## Computed transverse speed of sound and elastic constant C44 for crystals that contain manganese

This table brings together 13 crystals that contain manganese and reports their transverse speed of sound and elastic constant C44, which we compute with PET-OMat-S in UPET 0.3.1.

| crystal | structure | transverse speed of sound (km/s) | C44 (GPa) |
|---|---|---|---|
| MnCoNi | P3m1 | 3.407 | 90.24 |
| Mn4In5Ni | P4/mmm | 2.103 | 50.20 |
| MnNi6Pt5 | P4/mmm | 2.338 | 106.59 |
| MnFe | CsCl type | 3.115 | 126.31 |
| Mn2SeS | P3m1 | 2.185 | 16.06 |
| Mn2Cd4Se3S3 | P3m1 | 1.813 | 13.32 |
| ScTaMnCo | P4mm | 2.720 | 56.25 |
| MnCdSe2 | R3m | 1.622 | 11.41 |
| MgMn3Te4 | P-43m | 1.619 | 16.39 |
| Mn2Fe3Co | P3m1 | 3.593 | 99.86 |
| MnZnSn2O6 | R3 | 2.680 | 28.03 |
| Mn4Co3Pd | P4/mmm | 3.007 | 101.05 |
| MnFe2Pt5 | I4/mmm | 2.217 | 105.61 |

On the whole, the elastic constant C44 grows with the transverse speed of sound: where the transverse speed of sound is higher, the elastic constant C44 is mostly higher too. One exception involves MnCoNi and MnNi6Pt5. Although MnCoNi has the higher transverse speed of sound, with 3.407 km/s against 2.338 km/s, its elastic constant C44 of 90.24 GPa is lower than that of MnNi6Pt5, 106.59 GPa. Mn2SeS and MnFe2Pt5 have nearly the same transverse speed of sound, 2.185 km/s and 2.217 km/s, but their elastic constant C44 differs clearly: 16.06 GPa against 105.61 GPa.